Crystals of space group R3m: calculated minimum direct gap and effective hole mass

We calculated minimum direct gap and effective hole mass for 10 crystals of space group R3m. The method was PBEsol, and the program was VASP.

```
crystal     minimum direct gap (eV)  hole mass (mₑ)
AlIn3SbP3                     0.347           0.146
AlIn4As2P3                    0.348           0.087
Mg4HgSe2S3                    0.840           0.316
Si3Ge2                        0.851           0.148
AlB3P2N2                      0.921           0.400
Sc3In2N5                      1.057           0.466
B5P3N2                        1.086           0.317
Mg4HgS5                       1.288           0.448
Al7GaP8                       2.125           0.362
Sc3PO7                        4.917           2.886
```

Of all entries, Sc3PO7 has the largest minimum direct gap (4.917 eV). AlIn3SbP3 has the smallest (0.347 eV). Crystals with a larger effective hole mass mostly have a larger minimum direct gap as well. Sc3In2N5 and Al7GaP8 go against the tendency. The effective hole mass is larger for Sc3In2N5, at 0.466 mₑ against 0.362 mₑ. Its minimum direct gap is still smaller, at 1.057 eV against 2.125 eV. AlB3P2N2 and B5P3N2 are another exception. AlB3P2N2 has the larger effective hole mass, at 0.400 mₑ against 0.317 mₑ. Yet its minimum direct gap is smaller, at 0.921 eV against 1.086 eV.